Point defects in crystals that contain lithium: maximum atomic spin moment and maximum gap near the Fermi level

Calculations with PBEsol in SIESTA give the maximum atomic spin moment and maximum gap near the Fermi level for the 9 point defects in crystals that contain lithium in the table below. The crystal structures used here had been relaxed beforehand with r2SCAN.

| crystal | crystal structure | defect | max. spin moment of an atom (μB) | max. gap near the Fermi level (eV) |
|---|---|---|---|---|
| Li2MnN2 | P-3m1 | N vacancy, cell of 44 atoms | 2.69 | 0.3 |
| CaLiN | Pnma | Ca vacancy, cell of 23 atoms | 0.54 | 1.2 |
| LiNbO3 | R3c | Rh-doped, cell of 40 atoms | 0.92 | 1.4 |
| LiTaO3 | R3c | Rh-doped, cell of 40 atoms | 0.94 | 1.4 |
| LiH2N | I-4 | H vacancy (site 2 of 2), cell of 31 atoms | 0.75 | 2.2 |
| LiSiBO4 | I-4 | Sn-doped, cell of 35 atoms | 0.34 | 3.2 |
| Li2TaNbO6 | R3 | Hf-doped, cell of 40 atoms | 0.15 | 3.4 |
| Li3ClO | Pm-3m | N-doped, cell of 40 atoms | 0.75 | 3.8 |
| CaLi2SiO4 | I-42m | Ca-on-Li antisite, cell of 32 atoms | 0.28 | 4.9 |

The maximum atomic spin moment and the maximum gap near the Fermi level tend to move in opposite directions: crystals with a larger maximum atomic spin moment usually have a smaller maximum gap near the Fermi level. N-doped Li3ClO and Sn-doped LiSiBO4 go against this. Although N-doped Li3ClO has the larger maximum atomic spin moment of the two (0.75 μB and 0.34 μB), its maximum gap near the Fermi level of 3.8 eV is larger than the 3.2 eV of Sn-doped LiSiBO4.

The mean maximum atomic spin moment is 0.56 μB for the 6 crystals that contain oxygen and 1.33 μB for all the others. The maximum atomic spin moment ranges from 0.15 μB for Hf-doped Li2TaNbO6 up to 2.69 μB for the N vacancy in Li2MnN2.